### Calculated density of states near the Fermi level and work function for films that contain nitrogen

We ran LDA calculations in SIESTA for 9 films that contain nitrogen, and the table shows the resulting density of states near the Fermi level and work function. We started from structures that had been relaxed with PBE.

| crystal | crystal structure | film | DOS within 0.2 eV of the Fermi level (states/eV per atom) | work function (eV) |
|---|---|---|---|---|
| Ti2N(100) | rutile | 7.4 Å | 1.229 | 2.7 |
| TiNbN2(001) | I4_1/amd | 4.3 Å | 0.618 | 3.0 |
| TiMoN2(11-20) | P-6m2 | 5.7 Å | 0.733 | 4.0 |
| VBiN2F2(010) | Cmmm | 11.3 Å | 0.603 | 5.0 |
| NbN(10-10) | NiAs type | 10.3 Å | 0.537 | 3.3 |
| Ti6CN5(001) | Cmmm | 6.4 Å | 0.394 | 3.2 |
| HfTiN2(001) | Pmmn | 5.3 Å | 0.385 | 3.4 |
| Ta2NbN3(10-10) | P-62c | 9.1 Å | 0.492 | 4.6 |
| HfMoN2(11-20) | P-6m2 | 8.9 Å | 0.450 | 3.9 |

If you compare density of states near the Fermi level with work function row by row, no consistent trend shows up. The highest density of states near the Fermi level in this set belongs to Ti2N(100) (1.229 states/eV per atom). The lowest belongs to HfTiN2(001) (0.385 states/eV per atom).